Calculated lattice parameter c, density, lattice parameter b and mean nearest-neighbour distance of crystals of space group Aem2 that contain arsenic

For 10 crystals of space group Aem2 that contain arsenic, the lattice parameter c, density, lattice parameter b and mean nearest-neighbour distance were calculated with PBEsol using VASP. The results are collected in the following table.

| crystal | c (Å) | density (g/cm³) | b (Å) | mean nearest-neighbour distance (Å) |
|---|---|---|---|---|
| Al2Ga2SbAs2P | 11.45 | 4.4 | 8.11 | 2.44 |
| MgGa2SiAs4 | 11.54 | 4.4 | 7.98 | 2.41 |
| CdSiAs2 | 11.30 | 5.0 | 8.20 | 2.41 |
| CdPbAs2 | 12.36 | 6.6 | 8.77 | 2.64 |
| AlIn3AsP3 | 11.62 | 4.5 | 8.23 | 2.45 |
| GaIn3Sb3As | 12.61 | 5.6 | 8.93 | 2.64 |
| CdGeAs2 | 11.55 | 5.5 | 8.35 | 2.47 |
| Cd2GeSnAs4 | 11.90 | 5.6 | 8.48 | 2.52 |
| CdSnAs2 | 12.09 | 5.6 | 8.64 | 2.60 |
| MgIn2SnAs4 | 12.15 | 5.0 | 8.57 | 2.61 |

There is a general tendency for the lattice parameter c to be larger in crystals with a larger mean nearest-neighbour distance. One departure from the trend concerns Al2Ga2SbAs2P and MgGa2SiAs4. With a mean nearest-neighbour distance of 2.44 Å, Al2Ga2SbAs2P lies above MgGa2SiAs4 at 2.41 Å, but its lattice parameter c, 11.45 Å, is smaller than that of MgGa2SiAs4, 11.54 Å. No crystal in the table exceeds the lattice parameter c of GaIn3Sb3As, which is 12.61 Å, and none falls below that of CdSiAs2, which is 11.30 Å. Along the series CdSiAs2 11.30 Å, CdGeAs2 11.55 Å, CdSnAs2 12.09 Å, CdPbAs2 12.36 Å, in which a single element is exchanged for the one below it in its group, the lattice parameter c becomes larger at each step. For the 3 crystals that contain indium, the lattice parameter c averages 12.13 Å. The corresponding figure for the other crystals is 11.74 Å.